Table of minimum optical phonon frequency and elastic constant C12 for crystals that contain phosphorus

Below are minimum optical phonon frequency and elastic constant C12 of 18 crystals that contain phosphorus. We calculated them with VASP at the PBEsol level.

```
crystal              min. optical phonon at Γ (cm⁻¹)  C12 (GPa)
Nb2AsP (P-6m2)                                   210        108
LuPO4 (I4_1/amd)                                 112         33
Ca2PBr (P-6m2)                                    89         42
LiPF6 (R-3)                                       82         −1
K2Be2AsP (P-6m2)                                  74         30
Al5As4P (I-4m2)                                   72         31
Ca3PCl3 (Pm-3m)                                   68         14
CsCdP3O6 (R3)                                     65         27
AlGa4AsP4 (R3m)                                   53         50
ZnSnAsP (P3m1)                                    50         46
LaP (NiAs type)                                   44         53
Al5Sb3P2 (R3m)                                    40         39
AlIn4P5 (R3m)                                     40         47
CsCd4P3 (P4/mmm)                                  38         19
SrCaPI (P4/mmm)                                  −28         34
AgPO3 (Fd-3m)                                    −67        177
Y3AlP4 (Pm-3m)                                  −132         29
BaMgAg2P2O8 (P-3m1)                             −171         84
```

The minimum optical phonon frequency does not follow the elastic constant C12 in any obvious way. The highest minimum optical phonon frequency in the table belongs to Nb2AsP, at 210 cm⁻¹. The lowest belongs to BaMgAg2P2O8, at −171 cm⁻¹. The mean minimum optical phonon frequency is 92 cm⁻¹ for the 5 crystals that contain arsenic. It is 14 cm⁻¹ for all other entries. Negative values in the phonon table stand for imaginary frequencies. An imaginary frequency means the structure is not stable in this form.